For 10 crystals that contain selenium, the table gives band gaps. The values come from G0W0@LDA calculations that I run in ABINIT. Before these calculations, rev-vdW-DF2 serves to relax the crystal structures. The mean atomic mass is taken from the formula, not from the calculations.

| crystal | structure | band gap (eV) | mean atomic mass (u) |
|---|---|---|---|
| PbSe | P6_3/mmc | 1.4 | 143 |
| WSe2 | P6_3/mmc | 1.4 | 114 |
| WMoSe4 | P-6m2 | 1.3 | 99 |
| HfSnSeS3 | P3m1 | 1.1 | 79 |
| SnPbSeS | P3m1 | 0.9 | 109 |
| HfSe2 | CdI2 type | 0.9 | 112 |
| BePbSeS | P3m1 | 0.9 | 82 |
| ZrSe2 | CdI2 type | 0.6 | 83 |
| HfSnSe2S2 | P3m1 | 0.5 | 87 |
| ZrSnSe2S2 | P3m1 | 0.4 | 72 |

WSe2 has a band gap of 1.4 eV and HfSe2 one of 0.9 eV, although their mean atomic mass is almost the same (114 u and 112 u). Crystals with a higher mean atomic mass mostly have a larger band gap as well, though not without exception. Compare HfSnSe2S2 with HfSnSeS3. The mean atomic mass is 87 u for HfSnSe2S2 and 79 u for HfSnSeS3. The band gap is 0.5 eV and 1.1 eV. So HfSnSe2S2 has the higher mean atomic mass and yet the smaller band gap. I find the same kind of exception when I compare HfSe2 with WMoSe4. With 112 u against 99 u, HfSe2 has the higher mean atomic mass, and still its band gap is smaller: 0.9 eV, where WMoSe4 gives 1.3 eV.